**Effective electron mass, band gap and effective hole mass of crystals of three elements**

For 6 crystals of three elements, the effective electron mass, band gap and effective hole mass were calculated at the OFR2 level using VASP. The results are collected in the following table. Structural relaxation was carried out separately, with r2SCAN, prior to these calculations.

| crystal | electron mass (mₑ) | band gap (eV) | hole mass (mₑ) |
|---|---|---|---|
| Na2Ag7P3 (C2/m) | 0.244 | 0.835 | 0.69 |
| Na7Ag2P3 (C2/m) | 0.288 | 0.401 | 1.15 |
| NaInS2 (I-42d) | 0.288 | 2.122 | 0.70 |
| Na4Ag5P3 (P-1) | 0.316 | 0.415 | 0.66 |
| TiNiGe (half-Heusler) | 0.965 | 0.690 | 0.84 |
| LiInS2 (I-42d) | 0.312 | 2.340 | 0.68 |

Knowing the band gap of a crystal in this table says little about its effective electron mass. The 3 crystals that contain phosphorus have a mean effective electron mass of 0.283 mₑ. The others have a mean of 0.522 mₑ. The effective electron mass is largest for TiNiGe and smallest for Na2Ag7P3, at 0.965 mₑ and 0.244 mₑ respectively.